### The density, minimum direct gap, lattice parameter a and formation energy of crystals of space group P-31m

The table lists the density, minimum direct gap, lattice parameter a and formation energy of 7 crystals of space group P-31m. The values were calculated with rev-vdW-DF2 in CP2K.

| crystal | density (g/cm³) | minimum direct gap (eV) | a (Å) | formation energy (eV/atom) |
|---|---|---|---|---|
| YI3 | 4.608 | 2.72 | 7.482 | -1.7814 |
| ScI3 | 4.633 | 2.04 | 7.171 | -1.6160 |
| SbI3 | 4.933 | 1.76 | 7.481 | -0.6687 |
| AsI3 | 4.961 | 1.91 | 7.151 | -0.5267 |
| AlGeTe3 | 5.218 | 0.95 | 7.027 | -0.2573 |
| BiI3 | 5.561 | 2.19 | 7.611 | -0.8022 |
| Pt2SnS6 | 6.186 | 1.02 | 6.255 | -0.5535 |

The lattice parameter a and the minimum direct gap tend to rise together. A larger lattice parameter a usually goes with a larger minimum direct gap. SbI3 goes against this tendency when set beside ScI3. Its lattice parameter a is larger (7.481 Å against 7.171 Å). Its minimum direct gap is smaller (1.76 eV against 2.04 eV).